For 10 carbon-doped crystals, the substitution energy and distance to the site's neighbours were determined by calculation. The method was MACE-MPA-0 and the code was MACE.

```
crystal   crystal structure                                                                defect  substitution energy (eV)  mean distance to neighbours (Å)
Zr4O                    R-3                                             C-doped, cell of 30 atoms                      4.09                           2.2783
BN                 wurtzite  C-doped, −0.75% biaxial strain in the (0001) plane, cell of 36 atoms                      3.12                           1.5507
Y2ScAlN4               R-3m                                             C-doped, cell of 32 atoms                      3.20                           2.3156
AlGa5As6                 R3                                             C-doped, cell of 24 atoms                      2.49                           2.0700
Al3PN2                 P3m1                                             C-doped, cell of 24 atoms                      2.11                           1.9456
Ti3InN4               Pm-3m                                             C-doped, cell of 32 atoms                      1.31                           2.1612
Sr2NCl                 R-3m                                             C-doped, cell of 28 atoms                      3.01                           2.6765
Ga2PN                 P-4m2                                             C-doped, cell of 32 atoms                      1.58                           2.0499
Al5InN6                P3m1                                             C-doped, cell of 48 atoms                      2.89                           2.0433
GaB2N3                 Imm2                                             C-doped, cell of 30 atoms                      2.52                           1.6325
```

The substitution energy and the distance to the site's neighbours do not appear to be related in any systematic way here. C-doped Sr2NCl shows the largest distance to the site's neighbours of the set (2.6765 Å). At the other end lies C-doped BN, with 1.5507 Å.

All defects are treated as neutral, and their energies refer to atoms exchanged with the pure elements.